Computed density and volume per atom of crystals that contain thallium

The density and volume per atom in the following table are calculated values. They were obtained with PBE+D3(BJ) in the unnamed plane-wave code for 7 crystals that contain thallium. The mean atomic mass in the table is not a result of the calculations. It follows directly from the chemical formula.

```
crystal   structure  mean atomic mass (u)  density (g/cm³)  volume per atom (Å³)
AlTlTeO2        R3m                    78             7.71                 16.84
TlPt         P6/mmm                   200            14.13                 23.47
Tl2Te2O       P-3m1                   136             9.12                 24.75
TlCl      CsCl type                   120             6.62                 30.06
TlBr      CsCl type                   142             7.49                 31.52
TlCl      rock salt                   120             5.90                 33.76
TlBr      rock salt                   142             6.07                 38.91
```

Of all crystals in the table, TlBr (rock salt) has the largest volume per atom (38.91 Å³), and AlTlTeO2 has the smallest volume per atom (16.84 Å³). If you compare the volume per atom and the density column, you will see that a larger volume per atom mostly goes with a lower density. TlPt and AlTlTeO2 go against this tendency. The volume per atom is 23.47 Å³ for TlPt and 16.84 Å³ for AlTlTeO2, so it is larger for TlPt, but the density of TlPt is higher: 14.13 g/cm³ compared with 7.71 g/cm³. Because density equals the mean atomic mass divided by the volume per atom, TlPt can be denser than AlTlTeO2 despite its larger volume per atom. Its mean atomic mass is 200 u, against 78 u for AlTlTeO2.